**Transverse speed of sound, Young's modulus, longitudinal speed of sound and mean nearest-neighbour distance in crystals of space group P2_1/c that contain oxygen**

Here we look at 10 crystals of space group P2_1/c that contain oxygen. The table shows their transverse speed of sound, Young's modulus, longitudinal speed of sound and mean nearest-neighbour distance. We calculated these values with MACE-MPA-0, using MACE.

| crystal | transverse speed of sound (km/s) | Young's modulus (GPa) | longitudinal speed of sound (km/s) | mean nearest-neighbour distance (Å) |
|---|---|---|---|---|
| Cd2SiGeO6 | 3.87 | 265.13 | 6.983 | 1.93 |
| Sr2ZrHfO6 | 3.68 | 217.49 | 6.482 | 2.19 |
| HfGeO4 | 3.54 | 250.15 | 6.349 | 1.94 |
| YScTi2O6 | 3.50 | 145.46 | 6.838 | 2.00 |
| YScGa2O6 | 3.44 | 156.55 | 6.569 | 1.93 |
| TiWO4 | 3.18 | 188.65 | 6.132 | 1.97 |
| HfO2 | 3.05 | 240.59 | 5.757 | 2.08 |
| BaLa2ZrO6 | 2.61 | 102.01 | 4.920 | 2.23 |
| IrWO4 | 2.60 | 192.59 | 5.596 | 2.01 |
| MgInPO5 | 2.38 | 58.75 | 4.769 | 1.72 |

Now compare the longitudinal speed of sound with the transverse speed of sound. Crystals with a higher longitudinal speed of sound mostly have a higher transverse speed of sound as well. This is a tendency, not a strict rule. Not every crystal follows this trend. Compare YScTi2O6 with Sr2ZrHfO6. YScTi2O6 has the higher longitudinal speed of sound of the two, 6.838 km/s against 6.482 km/s. Yet its transverse speed of sound is lower, 3.50 km/s against 3.68 km/s.